I ran RPBE calculations in Quantum ESPRESSO 7.5 for 13 crystals of four elements. The table gives their volume per atom, density and minimum direct gap. The mean atomic mass is simply taken from the composition.

```
crystal             mean atomic mass (u)  volume per atom (Å³)  density (g/cm³)  minimum direct gap (eV)
Al2GaInN4 (P-42m)                  36.82                  12.3              5.0                      1.7
TiSnPb2O6 (P4/mmm)                 67.70                  13.6              8.3                      1.9
ZnCd2SeS2 (P3m1)                   72.22                  26.2              4.6                      1.1
CdPbTeSe (R3m)                    131.55                  30.4              7.2                      0.9
AlGaInN3 (P3m1)                    42.26                  13.0              5.4                      0.7
ZrTiPb2O6 (P4/mmm)                 64.95                  13.9              7.7                      1.8
HfTiPb2O6 (P4/mmm)                 73.68                  13.8              8.9                      1.7
MgCd2SeS2 (P3m1)                   65.37                  27.3              4.0                      1.5
Al2InBN4 (P-42m)                   29.45                  10.6              4.6                      1.9
Li2TaSbO6 (P4/m)                   41.26                  11.7              5.8                      2.4
YAl2InN4 (P-42m)                   39.21                  13.9              4.7                      1.8
Li2TaNbO6 (P4/m)                   38.37                  11.8              5.4                      2.5
BeCd2SeS2 (P3m1)                   62.82                  23.9              4.4                      1.5
```

- Volume per atom and minimum direct gap mostly move in opposite directions. Where the volume per atom is larger, the minimum direct gap is usually smaller.
- Compare ZrTiPb2O6 with AlGaInN3. ZrTiPb2O6 has the larger volume per atom of the two, 13.9 Å³ against 13.0 Å³. Its minimum direct gap is still larger, 1.8 eV against 0.7 eV.
- Split the table by whether the crystals contain oxygen. The 5 that do average 2.1 eV in minimum direct gap, the others 1.4 eV.
- The largest minimum direct gap belongs to Li2TaNbO6, with 2.5 eV. The smallest belongs to AlGaInN3, with 0.7 eV.